**Crystals that contain cadmium: refractive index, static permittivity and volume per atom**

The table lists the refractive index, static permittivity and volume per atom of 10 crystals that contain cadmium, calculated with r2SCAN in the unnamed code.

```
crystal      structure  long-wavelength refractive index  static relative permittivity  volume per atom (Å³)
MgCdTeS             Cm                               2.3                           8.6                28.634
Zn5CdTe6          P31m                               2.8                          10.3                29.610
Mg2Zn2CdS5        Imm2                               2.2                           7.7                21.884
Mg2Zn3CdO6          Cm                               2.0                           8.1                12.475
Be5CdTe6          P31m                               2.6                           8.7                24.431
Cd4SeS3          P-43m                               2.4                           9.4                26.213
GaCd2AgSeS3         Cm                               2.5                           9.5                24.232
AlCdNO          Pmc2_1                               2.2                           9.7                12.747
CaMgCdO3          C2/m                               1.9                          10.0                14.181
Zn7CdS8           P3m1                               2.3                           8.7                20.238
```

As a tendency, the refractive index is higher where the volume per atom is larger. The tendency does not hold for MgCdTeS against GaCd2AgSeS3. With a volume per atom of 28.634 Å³ against 24.232 Å³, MgCdTeS still has a refractive index of 2.3, which is lower than the 2.5 of GaCd2AgSeS3. The volume per atom ranges from 12.475 Å³ for Mg2Zn3CdO6 to 29.610 Å³ for Zn5CdTe6. For the 3 crystals that contain oxygen, the mean volume per atom is 13.134 Å³. For the rest it is 25.035 Å³.